Below, the density, formation energy and volume per atom are listed for 15 crystals that contain molybdenum. These values were obtained from calculations with PBE+D3(BJ) in VASP. The column with the mean atomic mass is given by the formula alone and is not a calculated result.

```
crystal,structure,density (g/cm³),formation energy (eV/atom),mean atomic mass (u),volume per atom (Å³)
WMoC2O2,Cm,8.53,-0.22,56.0,10.89
Mo2Sn2SeS7,Pm,5.02,-0.43,61.1,20.19
MoSnS4,Pmmn,4.76,-0.45,57.1,19.95
Mo4Te3Se2S3,P3m1,6.97,-0.60,85.1,20.26
WMo3Se8,Pmm2,7.72,-0.65,92.0,19.77
W3MoTe2SeS5,Pm,8.07,-0.68,95.2,19.58
Ti3W2MoSe12,P-62m,7.04,-0.78,86.4,20.38
NbW2MoSe4S4,P-6m2,7.36,-0.81,83.4,18.81
ReW2MoS8,Cm,7.27,-0.82,75.5,17.26
W2MoSe2S4,Cm,7.64,-0.85,83.3,18.11
VMo3Se2S6,Pm,5.42,-0.92,57.4,17.60
Nb2ReMoS8,Pmm2,5.67,-1.05,60.4,17.69
Ta2VMoS8,Pmm2,5.92,-1.06,63.8,17.89
CdMoTeO6,P-42_1m,5.63,-1.57,48.0,14.15
V2WMoO10,P-4,4.76,-2.16,38.7,13.50
```

The largest volume per atom in the table is found for Ti3W2MoSe12 (20.38 Å³), and the smallest for WMoC2O2 (10.89 Å³). The volume per atom and the mean atomic mass broadly rise together: the crystals with a larger volume per atom mostly have a higher mean atomic mass. This does not hold for MoSnS4 and ReW2MoS8. The volume per atom of MoSnS4 is larger (19.95 Å³ against 17.26 Å³), but its mean atomic mass is lower, at 57.1 u against 75.5 u.